## Formation energy, mean nearest-neighbour distance and density across crystals that contain tin

The table below covers 18 crystals that contain tin. The formation energy, mean nearest-neighbour distance and density in it were calculated with rev-vdW-DF2, using VASP. The mean atomic mass column is just worked out from the formula of each crystal.

| crystal | formation energy (eV/atom) | mean nearest-neighbour distance (Å) | mean atomic mass (u) | density (g/cm³) |
|---|---|---|---|---|
| NiSnCl6 (R3) | -0.97 | 2.4017 | 49 | 3.4 |
| ZnSnS2 (Imma) | -0.39 | 2.4963 | 62 | 4.3 |
| Si4Ge3SnC2 (R3m) | 0.32 | 2.1528 | 47 | 4.5 |
| MgSnTeS (Pmn2_1) | -0.82 | 2.7603 | 76 | 4.7 |
| GeSnSeS (Pmn2_1) | -0.42 | 2.6167 | 76 | 5.2 |
| Ge2Sn2TeSe4S3 (P3m1) | -0.22 | 2.6304 | 77 | 5.4 |
| Sn2AsF (Pmn2_1) | -0.83 | 2.5124 | 83 | 5.4 |
| GeSnSb4Te4S4 (Cm) | -0.23 | 2.7105 | 94 | 5.5 |
| TiSn2Se6 (R-3) | -0.54 | 2.6280 | 84 | 5.7 |
| WSnS4 (P3m1) | -0.49 | 2.5004 | 72 | 5.8 |
| Cd3Sn5O8 (P4mm) | -1.17 | 2.2259 | 66 | 6.0 |
| Sn2Te3S (P3m1) | -0.10 | 2.9203 | 109 | 6.0 |
| SnO (Cmce) | -1.33 | 2.1618 | 67 | 6.2 |
| ZnSnN2 (P3m1) | 0.03 | 2.0543 | 53 | 6.4 |
| V2PtSnSe8 (P3m1) | -0.47 | 2.5724 | 87 | 6.6 |
| Sn6O (P-31m) | -0.19 | 2.4863 | 104 | 7.1 |
| SnPb4Te4S (R3m) | -0.42 | 3.1573 | 149 | 7.7 |
| MnPtSn (P4_2/mmc) | -0.16 | 2.6983 | 123 | 10.2 |

For mean atomic mass and formation energy, there's no clear pattern across the table.